## Crystals with the spinel structure: calculated band gap, density, formation energy and lattice parameter a

Listed below are 6 crystals with the spinel structure with their band gap, density, formation energy and lattice parameter a, all calculated with AM05 using SIESTA.

| crystal | band gap (eV) | density (g/cm³) | formation energy (eV/atom) | a (Å) |
|---|---|---|---|---|
| ZnAl2O4 | 4.1 | 4.5 | -2.6120 | 8.120 |
| CdAl2O4 | 2.8 | 5.1 | -2.4194 | 8.421 |
| LiTi2S4 | 0.0 | 3.0 | -1.4650 | 10.074 |
| Ti2CuS4 | 0.0 | 3.9 | -1.2608 | 9.907 |
| LiTi2O4 | 0.0 | 3.8 | -3.0246 | 8.384 |
| NaTi2O4 | 0.0 | 3.8 | -2.9054 | 8.636 |

Of all entries, LiTi2S4 has the largest lattice parameter a (10.074 Å) and ZnAl2O4 the smallest lattice parameter a (8.120 Å). The band gap tends to fall as the lattice parameter a rises across the table. CdAl2O4 has a larger lattice parameter a than LiTi2O4, 8.421 Å against 8.384 Å. Its band gap is nevertheless larger, 2.8 eV against 0.0 eV. With a lattice parameter a of 8.421 Å, CdAl2O4 is close to LiTi2O4 at 8.384 Å. The band gap of CdAl2O4, 2.8 eV, differs clearly from the 0.0 eV of LiTi2O4.